A table of mean nearest-neighbour distance and formation energy for crystals of three elements

Using SevenNet-l3i5 in SevenNet, we calculated the mean nearest-neighbour distance and formation energy of 15 crystals of three elements, and the results are listed below.

| crystal | structure | mean nearest-neighbour distance (Å) | formation energy (eV/atom) |
|---|---|---|---|
| Hf2RuN3 | P-3m1 | 2.19 | −0.9576 |
| AlAgTe2 | R-3m | 2.90 | −0.2093 |
| CdSnSb2 | R3m | 2.84 | −0.0217 |
| Zr3TiO8 | Amm2 | 2.02 | −3.1781 |
| AlGa5P6 | P3m1 | 2.38 | −0.4530 |
| MgGeP2 | Pna2_1 | 2.39 | −0.3282 |
| CaHF | P4/nmm | 2.37 | −2.2203 |
| TiNbN2 | P3m1 | 1.99 | −1.0957 |
| VMoN2 | P3m1 | 2.11 | −0.7633 |
| MgZn3Se4 | R-3m | 2.69 | −0.6027 |
| MgBe3O4 | Cm | 1.68 | −2.5933 |
| TiCr2Ge6 | C222 | 2.58 | −0.1270 |
| CaSnPb2 | P4/mmm | 3.47 | −0.3310 |
| Hf3TiN4 | Pm-3m | 2.24 | −1.7717 |
| AgAu2Sb | P-6m2 | 2.93 | 0.0863 |

At the top end of the formation energy range sits AgAu2Sb with 0.0863 eV/atom, and at the bottom end sits Zr3TiO8 with −3.1781 eV/atom. On the whole, formation energy and mean nearest-neighbour distance go together here: where the formation energy is higher, the mean nearest-neighbour distance is usually larger too. Exceptions exist. For CdSnSb2, the formation energy is −0.0217 eV/atom and the mean nearest-neighbour distance 2.84 Å, for CaSnPb2 they are −0.3310 eV/atom and 3.47 Å, so the formation energy of CdSnSb2 is higher while its mean nearest-neighbour distance is smaller. The same happens with VMoN2 and CaHF: VMoN2 has a higher formation energy than CaHF (−0.7633 eV/atom vs. −2.2203 eV/atom) but a smaller mean nearest-neighbour distance (2.11 Å vs. 2.37 Å). A similar formation energy does not guarantee a similar mean nearest-neighbour distance. For MgGeP2 the values are −0.3282 eV/atom and 2.39 Å, for CaSnPb2 they are −0.3310 eV/atom and 3.47 Å.